We calculated lattice parameter a and minimum optical phonon frequency for 12 crystals with the Heusler structure with r2SCAN, using VASP. The table gives the results.

| crystal | a (Å) | min. optical phonon at Γ (cm⁻¹) |
|---|---|---|
| CaCdPt2 | 6.707 | 67 |
| Mg2AuAs | 6.662 | 47 |
| TiNbRu2 | 6.232 | 184 |
| TiTaRu2 | 6.232 | 166 |
| CuRh2Sn | 6.162 | 171 |
| MgIr2Ge | 6.089 | 144 |
| V2RuMo | 6.046 | 200 |
| MgAlRh2 | 6.041 | 200 |
| MnInNi2 | 6.033 | 162 |
| Ru2SiGe | 5.934 | 183 |
| Co2CuSn | 5.877 | 191 |
| VAlFe2 | 5.658 | 257 |

The lattice parameter a ranges from 5.658 Å for VAlFe2 to 6.707 Å for CaCdPt2. In most cases, the minimum optical phonon frequency decreases as the lattice parameter a increases. The trend does not hold for TiNbRu2 and MnInNi2. With 6.232 Å against 6.033 Å, the lattice parameter a of TiNbRu2 is larger, while its minimum optical phonon frequency, 184 cm⁻¹ against 162 cm⁻¹, is higher.